For 10 point defects in crystals that contain nitrogen, the defect formation energy and maximum gap near the Fermi level were calculated with PBE in GPAW. The results are given in the following table.

```
crystal    crystal structure                                             defect  defect formation energy (eV)  max. gap near the Fermi level (eV)
Al5InN6                   Cm                  Cu interstitial, cell of 37 atoms                         5.864                                1.93
Mg2SiGeN4                 Pc  Ge-on-Mg antisite (site 2 of 2), cell of 32 atoms                         4.058                                1.72
Ge3N4                 P6_3/m                       Ge vacancy, cell of 41 atoms                         8.762                                1.16
Ge2SiN4                   Cc                Ge-on-Si antisite, cell of 28 atoms                         2.219                                2.21
SiGeN2O                   Cm                       Ge vacancy, cell of 29 atoms                         9.569                                2.66
AlIn7N8                P-42m         N vacancy (next to 1 Al), cell of 31 atoms                         1.586                                0.77
InAlN2                   R3m                  In interstitial, cell of 29 atoms                         6.812                                0.92
YScN2                   C2/m                   Y interstitial, cell of 33 atoms                         6.018                                0.65
Sc2AlN3                 P2/m  Al-on-Sc antisite (site 2 of 3), cell of 24 atoms                         1.615                                0.71
Ge2N2O                Cmc2_1                        O vacancy, cell of 29 atoms                         3.083                                2.38
```

Within this set of crystals, the defect formation energy shows no evident dependence on the maximum gap near the Fermi level. Averaged over the 5 crystals that contain germanium, the maximum gap near the Fermi level is 2.03 eV. For the others, the average is 1.00 eV. At 2.66 eV, the maximum gap near the Fermi level of the Ge vacancy in SiGeN2O is the largest in this set. That of the Y interstitial in YScN2, at 0.65 eV, is the smallest.

All defects considered are neutral. Their energies are given for atoms exchanged with the pure elements.